Band gaps of crystals that contain fluorine

Using FLEUR MaX-R8.1 at the LDA level, we obtained the band gaps of 11 crystals that contain fluorine, as listed below. For the geometries, we relied on an earlier relaxation with PBEsol. Unlike the other columns, the mean atomic mass is obtained from the formula rather than from the calculations.

\begin{tabular}{lrr}
\hline
crystal & mean atomic mass (u) & band gap (eV) \\
\hline
BaF2 (fluorite) & 58.4 & 6.575 \\
CsMgF3 (cubic perovskite) & 42.8 & 6.718 \\
NaLi2F3 (P2/m) & 15.6 & 7.361 \\
In2AsF (P4/nmm) & 80.9 & 0.000 \\
BaHgCl2F2 (R-3m) & 74.5 & 2.275 \\
K3LiF4 (Pm-3m) & 25.0 & 5.547 \\
ZnF2 (rutile) & 34.5 & 3.383 \\
MgCdF4 (P4/mmm) & 35.5 & 3.669 \\
LiF (rock salt) & 13.0 & 8.977 \\
TaPF (Cmmm) & 77.0 & 0.000 \\
La4N3F3 (P2/m) & 65.5 & 1.333 \\
\hline
\end{tabular}

There is a clear tendency for the band gap to be smaller in crystals whose mean atomic mass is higher. One departure from this trend involves BaF2 and ZnF2: although the mean atomic mass of BaF2 is higher (58.4 u versus 34.5 u), its band gap, 6.575 eV, is larger than that of ZnF2, 3.383 eV. Band gaps calculated with LDA are usually smaller than measured ones.